# The formation energy, maximum zone-centre phonon frequency without LO shift and minimum optical phonon frequency of crystals of space group P-62m that contain nitrogen, as calculated

The table below gives the formation energy, maximum zone-centre phonon frequency without LO shift and minimum optical phonon frequency of 7 crystals of space group P-62m that contain nitrogen, as calculated with PET-OMAD-S in UPET 0.3.1.

```json
[
  {"crystal": "ZrTa2N3", "formation energy (eV/atom)": -1.44, "max. phonon at Γ, no LO shift (cm⁻¹)": 731, "min. optical phonon at Γ (cm⁻¹)": 169.7},
  {"crystal": "TaNb3V2N6", "formation energy (eV/atom)": -1.33, "max. phonon at Γ, no LO shift (cm⁻¹)": 651, "min. optical phonon at Γ (cm⁻¹)": 189.7},
  {"crystal": "Ta2NbN3", "formation energy (eV/atom)": -1.33, "max. phonon at Γ, no LO shift (cm⁻¹)": 719, "min. optical phonon at Γ (cm⁻¹)": 174.7},
  {"crystal": "Ta2WN3", "formation energy (eV/atom)": -1.10, "max. phonon at Γ, no LO shift (cm⁻¹)": 702, "min. optical phonon at Γ (cm⁻¹)": 149.9},
  {"crystal": "Hf3S3N2", "formation energy (eV/atom)": -0.78, "max. phonon at Γ, no LO shift (cm⁻¹)": 462, "min. optical phonon at Γ (cm⁻¹)": -161.6},
  {"crystal": "Nb2RuN3", "formation energy (eV/atom)": -0.55, "max. phonon at Γ, no LO shift (cm⁻¹)": 634, "min. optical phonon at Γ (cm⁻¹)": -235.3},
  {"crystal": "Re3S3N2", "formation energy (eV/atom)": 0.55, "max. phonon at Γ, no LO shift (cm⁻¹)": 513, "min. optical phonon at Γ (cm⁻¹)": -143.3}
]
```

A tendency can be seen for the formation energy to be lower where the maximum zone-centre phonon frequency without LO shift is higher. An exception is seen with Ta2WN3 and TaNb3V2N6: Ta2WN3 has the higher maximum zone-centre phonon frequency without LO shift (702 cm⁻¹ against 651 cm⁻¹), yet its formation energy (-1.10 eV/atom) is higher than that of TaNb3V2N6 (-1.33 eV/atom). For the 4 crystals that contain tantalum, the mean formation energy is -1.30 eV/atom. For the remaining ones, it is -0.26 eV/atom.

A remark on the phonon table: imaginary frequencies are shown as negative numbers. Such a frequency is taken to mean that the structure is not stable as it stands.